For this exercise, the degree of spin polarisation near the Fermi level, density of states near the Fermi level and mean nearest-neighbour distance of 7 crystals that contain antimony were calculated with PBEsol, using VASP, and collected in the table below.

```
crystal,degree of spin polarisation (%),DOS within 0.2 eV of the Fermi level (states/eV per atom),mean nearest-neighbour distance (Å)
ErSb (rock salt),89.0,3.95,3.0651
Co2Pt2SnSb (R3m),70.8,1.53,2.5848
VFeCu2Sb2 (P4mm),16.0,1.20,2.6325
CaMn2Sb2 (P-3m1),39.3,1.10,2.7060
Mn2CoSb (F-43m),95.5,0.79,2.5552
CrNiSb (half-Heusler),92.2,0.64,2.5114
GdYSb2 (R-3m),0.9,0.16,3.0698
```

As a rule, though not without exceptions, the crystals with the higher degree of spin polarisation near the Fermi level were those with the smaller mean nearest-neighbour distance. One exception was ErSb. Its degree of spin polarisation near the Fermi level of 89.0 % was higher than the 16.0 % of VFeCu2Sb2, but its mean nearest-neighbour distance of 3.0651 Å was larger than the 2.6325 Å of VFeCu2Sb2.